These 12 crystals of two elements are listed with their longitudinal speed of sound, formation energy and volume per atom, which we calculated with optB88-vdW in VASP. The mean atomic mass is not a calculated result. It follows directly from the formula.

\begin{tabular}{lrrrrr}
\hline
crystal & structure & longitudinal speed of sound (km/s) & formation energy (eV/atom) & volume per atom (Å³) & mean atomic mass (u) \\
\hline
IrW & Pmma & 5.31 & -0.3132 & 15.24 & 188.03 \\
CuAu3 & Cu3Au type & 3.29 & -0.0274 & 16.58 & 163.61 \\
TaMo & CsCl type & 5.01 & -0.1897 & 16.82 & 138.45 \\
YSn3 & Cu3Au type & 3.37 & -0.4469 & 26.34 & 111.26 \\
GeTe & NiAs type & 3.82 & -0.0721 & 28.20 & 100.11 \\
GeTe & R3m & 3.35 & -0.1429 & 28.47 & 100.11 \\
NbMo & CsCl type & 5.92 & -0.1324 & 16.79 & 94.43 \\
Fe3As & Pm-3n & 5.45 & 0.0019 & 12.26 & 60.61 \\
Fe3As & Cu3Au type & 4.74 & 0.0537 & 12.52 & 60.61 \\
Al2Co & antifluorite & 6.63 & -0.3775 & 14.98 & 37.63 \\
TiAl & P4/mmm & 7.26 & -0.4197 & 16.11 & 37.42 \\
Al3Co & Cu3Au type & 6.90 & -0.2254 & 13.60 & 34.97 \\
\hline
\end{tabular}

TiAl has the highest longitudinal speed of sound in the table, 7.26 km/s, while CuAu3 has the lowest, 3.29 km/s. Crystals with a higher longitudinal speed of sound tend to have a lower mean atomic mass, though not in every case. The trend fails for IrW and GeTe (R3m). IrW leads in longitudinal speed of sound, 5.31 km/s to 3.35 km/s, and yet its mean atomic mass of 188.03 u is higher than the 100.11 u of GeTe (R3m). CuAu3 and GeTe (R3m) have nearly the same longitudinal speed of sound, 3.29 km/s and 3.35 km/s, but clearly different mean atomic masses, 163.61 u and 100.11 u. The mean longitudinal speed of sound is 6.93 km/s for the 3 crystals that contain aluminium and 4.47 km/s for all the others.